# Calculated maximum atomic spin moment, band gap and volume per atom for crystals that contain cadmium

We look at 9 crystals that contain cadmium. Their maximum atomic spin moment, band gap and volume per atom were calculated with PBE. The code was VASP. With PBE, volumes tend to come out slightly too large. Densities are then slightly too low.

```
crystal,structure,max. spin moment of an atom (μB),band gap (eV),volume per atom (Å³)
MnCdO3,I4/mcm,2.6,0.293,10.6
CdCuC2O6,R-3,0.6,0.000,10.8
MnCdO2,C2/m,4.4,0.000,12.3
CdCo3O4,P-4m2,2.5,0.000,12.7
CdCo2O3,Cm,2.6,0.000,13.4
SrDyCdSbO6,F-43m,5.0,0.000,14.5
Mn4ZnCdS8,F-43m,2.0,0.000,17.6
Mn2CdHg,Heusler,3.8,0.000,17.9
Cd3CoS4,Amm2,2.3,0.326,24.0
```

Is band gap related to volume per atom in this table? Not in any clear way. Split the table in two. The 6 crystals that contain oxygen have a mean volume per atom of 12.4 Å³. The rest have a mean of 19.8 Å³. The volume per atom ranges from 10.6 Å³ for MnCdO3 to 24.0 Å³ for Cd3CoS4.